# Calculated mean nearest-neighbour distance and surface energy for films with (11-20) faces

The table below lists 11 films with (11-20) faces with their mean nearest-neighbour distance and surface energy, all of them calculated with CHGNet 0.3.0 in the chgnet package.

```json
[
  {"crystal": "ZnHgTeSe(11-20)", "crystal structure": "R3m", "film": "8.8 Å", "mean nearest-neighbour distance (Å)": 2.5653, "surface energy (J/m²)": 0.070},
  {"crystal": "MgCdTe2(11-20)", "crystal structure": "R3m", "film": "9.3 Å", "mean nearest-neighbour distance (Å)": 2.7529, "surface energy (J/m²)": 0.139},
  {"crystal": "CaCd2As2(11-20)", "crystal structure": "P-3m1", "film": "8.9 Å", "mean nearest-neighbour distance (Å)": 2.7606, "surface energy (J/m²)": 0.286},
  {"crystal": "BaCaF4(11-20)", "crystal structure": "R-3m", "film": "4.2 Å", "mean nearest-neighbour distance (Å)": 2.3247, "surface energy (J/m²)": 0.338},
  {"crystal": "Al5As3P2(11-20)", "crystal structure": "R3m", "film": "4.0 Å", "mean nearest-neighbour distance (Å)": 2.3801, "surface energy (J/m²)": 0.490},
  {"crystal": "InCuO2(11-20)", "crystal structure": "R-3m", "film": "5.0 Å", "mean nearest-neighbour distance (Å)": 1.8952, "surface energy (J/m²)": 0.533},
  {"crystal": "ZnCdO2(11-20)", "crystal structure": "R3m", "film": "5.1 Å", "mean nearest-neighbour distance (Å)": 1.9819, "surface energy (J/m²)": 0.542},
  {"crystal": "AlIn3N4(11-20)", "crystal structure": "P3m1", "film": "8.6 Å", "mean nearest-neighbour distance (Å)": 2.0366, "surface energy (J/m²)": 0.678},
  {"crystal": "InAlN2(11-20)", "crystal structure": "R3m", "film": "9.9 Å", "mean nearest-neighbour distance (Å)": 1.9364, "surface energy (J/m²)": 0.801},
  {"crystal": "CrB2(11-20)", "crystal structure": "P6/mmm", "film": "5.9 Å", "mean nearest-neighbour distance (Å)": 1.8522, "surface energy (J/m²)": 1.335},
  {"crystal": "AlCo(11-20)", "crystal structure": "WC type", "film": "5.4 Å", "mean nearest-neighbour distance (Å)": 2.3407, "surface energy (J/m²)": 1.674}
]
```

Of all the crystals here, the surface energy is highest for AlCo(11-20) (1.674 J/m²) and lowest for ZnHgTeSe(11-20) (0.070 J/m²). On the whole, the larger the mean nearest-neighbour distance, the lower the surface energy, as a rule rather than without fail. An exception is AlCo(11-20): its mean nearest-neighbour distance is larger than that of InCuO2(11-20) (2.3407 Å against 1.8952 Å), yet its surface energy is higher (1.674 J/m² against 0.533 J/m²).